This table holds calculated density of states near the Fermi level and work function for 11 films that contain tungsten. The method is r2SCAN, the program VASP. The crystal structures come from an earlier relaxation with PBE.

```
crystal,crystal structure,film,DOS within 0.2 eV of the Fermi level (states/eV per atom),work function (eV)
NbWO4(100),Cmmm,3.5 Å,0.544,6.13
WSi2(001),I4/mmm,15.7 Å,0.271,4.66
NbW2Mo3(010),Cmm2,9.0 Å,0.782,4.65
NbW2Mo2(010),Cm,9.0 Å,0.743,4.61
TiWO4(100),I-4m2,5.9 Å,0.465,4.52
WMoN2(100),Imm2,8.6 Å,0.516,4.46
W3Mo(0001),R-3m,5.5 Å,0.838,4.17
WMo3(0001),R-3m,3.7 Å,1.356,4.08
NbW2(100),Fmmm,4.8 Å,1.271,3.89
TiW2(100),C2/m,3.9 Å,1.131,3.86
HfW(100),Cmmm,6.7 Å,1.344,3.61
```

The density of states near the Fermi level mostly falls as the work function rises: a larger work function tends to mean a lower density of states near the Fermi level. One exception is NbW2Mo3(010). Its work function is larger than that of WMoN2(100), 4.65 eV against 4.46 eV, but its density of states near the Fermi level is higher, 0.782 states/eV per atom against 0.516 states/eV per atom. NbWO4(100) is a further exception: its work function is larger than that of TiWO4(100) (6.13 eV against 4.52 eV), yet its density of states near the Fermi level is higher (0.544 states/eV per atom against 0.465 states/eV per atom).